We calculate the maximum zone-centre phonon frequency without LO shift, density and volume per atom of 10 crystals that contain indium with PBE, using Quantum ESPRESSO, and collect the values in the table below. The densities from PBE tend to be slightly low because the method usually gives slightly larger volumes than measured.

```json
[
  {"crystal": "InAg3", "structure": "Cu3Au type", "max. phonon at Γ, no LO shift (cm⁻¹)": 141.2, "density (g/cm³)": 9.57, "volume per atom (Å³)": 19.022},
  {"crystal": "GaInTl2Se4", "structure": "I-42m", "max. phonon at Γ, no LO shift (cm⁻¹)": 238.8, "density (g/cm³)": 6.58, "volume per atom (Å³)": 28.700},
  {"crystal": "GaIn3N4", "structure": "P-43m", "max. phonon at Γ, no LO shift (cm⁻¹)": 572.2, "density (g/cm³)": 6.57, "volume per atom (Å³)": 14.852},
  {"crystal": "Ga3InN4", "structure": "Pm", "max. phonon at Γ, no LO shift (cm⁻¹)": 662.6, "density (g/cm³)": 6.18, "volume per atom (Å³)": 12.755},
  {"crystal": "InCuO2", "structure": "P6_3/mmc", "max. phonon at Γ, no LO shift (cm⁻¹)": 675.0, "density (g/cm³)": 6.18, "volume per atom (Å³)": 14.123},
  {"crystal": "Y2ScInN4", "structure": "I4/mmm", "max. phonon at Γ, no LO shift (cm⁻¹)": 502.3, "density (g/cm³)": 6.00, "volume per atom (Å³)": 13.608},
  {"crystal": "InCuTe2", "structure": "P-4m2", "max. phonon at Γ, no LO shift (cm⁻¹)": 169.2, "density (g/cm³)": 5.74, "volume per atom (Å³)": 31.364},
  {"crystal": "In2SbAs", "structure": "P3m1", "max. phonon at Γ, no LO shift (cm⁻¹)": 193.3, "density (g/cm³)": 5.37, "volume per atom (Å³)": 32.947},
  {"crystal": "GaInAs2", "structure": "P-4m2", "max. phonon at Γ, no LO shift (cm⁻¹)": 224.5, "density (g/cm³)": 5.22, "volume per atom (Å³)": 26.585},
  {"crystal": "Cs2NaInCl6", "structure": "Fm-3m", "max. phonon at Γ, no LO shift (cm⁻¹)": 267.2, "density (g/cm³)": 3.29, "volume per atom (Å³)": 31.060}
]
```

The largest volume per atom belongs to In2SbAs (32.947 Å³), the smallest to Ga3InN4 (12.755 Å³). Crystals with a higher maximum zone-centre phonon frequency without LO shift mostly have a smaller volume per atom. Counter to this tendency, the volume per atom of Cs2NaInCl6 (31.060 Å³) is larger than that of InAg3 (19.022 Å³), even though the maximum zone-centre phonon frequency without LO shift of Cs2NaInCl6 is higher (267.2 cm⁻¹ vs 141.2 cm⁻¹). Averaged over the 3 crystals that contain nitrogen, the volume per atom is 13.738 Å³, compared with 26.257 Å³ for the rest.